Below are the calculated change in volume per atom and distance to the site's neighbours of 7 point defects in crystals that contain selenium. All values were obtained with MACE-MPA-0+D3(BJ) in MACE.

\begin{tabular}{lrrrr}
\hline
crystal & crystal structure & defect & change in volume (\%) & mean distance to neighbours (Å) \\
\hline
W3MoTe4Se4 & P3m1 & P-doped, cell of 36 atoms & -0.290 & 2.411 \\
W4Se3S5 & Pm & 12.5\% V & -0.230 & 2.405 \\
Ga4TeSe3 & P3m1 & Sb-doped, cell of 32 atoms & -0.188 & 2.609 \\
Ga2SeS & P-6m2 & 25\% P & 0.204 & 2.329 \\
MoSe2 & P6\_3/mmc & 12.5\% In & 1.489 & 2.701 \\
GaIn3Se4 & P3m1 & 25\% Sb, −2\% biaxial strain in the (0001) plane & 2.277 & 2.881 \\
W4TeSe7 & Pm & 12.5\% Bi & 2.594 & 2.838 \\
\hline
\end{tabular}

At 2.881 Å, the distance to the site's neighbours of GaIn3Se4 with 25% Sb is the largest in the set. That of Ga2SeS with 25% P, 2.329 Å, is the smallest. Where the change in volume per atom is larger, the distance to the site's neighbours is usually larger as well. The tendency does not hold for Ga2SeS with 25% P and P-doped W3MoTe4Se4. The change in volume per atom of Ga2SeS with 25% P is larger, 0.204 % against −0.290 %, but its distance to the site's neighbours, 2.329 Å, is smaller than that of P-doped W3MoTe4Se4, 2.411 Å.